Here you find 6 point defects in crystals that contain silicon with their maximum atomic spin moment and defect formation energy, each calculated with r2SCAN+D3(BJ) in the unnamed code.

```
crystal     crystal structure                                      defect  max. spin moment of an atom (μB)  defect formation energy (eV)
Mg2SiO4                spinel                Si vacancy, cell of 55 atoms                             0.724                          17.0
Th2SiGeO8               I-4m2                Si vacancy, cell of 47 atoms                             0.894                          16.4
Si3SnO8                  Immm  Si vacancy (site 1 of 2), cell of 47 atoms                             0.409                          14.1
Si2GeN4                  Imma  Si vacancy (4-fold site), cell of 55 atoms                             0.504                          11.2
SiGe3Sn2N8                R3m  Sn vacancy (4-fold site), cell of 27 atoms                             0.688                           8.1
Si3SnC4                 P-43m                Sn vacancy, cell of 63 atoms                             0.289                           5.3
```

The defect formation energy ranges from 5.3 eV for the Sn vacancy in Si3SnC4 up to 17.0 eV for the Si vacancy in Mg2SiO4. Sort the table by maximum atomic spin moment, and the defect formation energy mostly increases along with it. The Sn vacancy in SiGe3Sn2N8 and the Si vacancy in Si3SnO8 go against the tendency. The maximum atomic spin moment of the Sn vacancy in SiGe3Sn2N8 is larger (0.688 μB, compared with 0.409 μB), and still its defect formation energy is lower: 8.1 eV compared with 14.1 eV. The 3 crystals that contain oxygen have a mean defect formation energy of 15.8 eV. The others average 8.2 eV.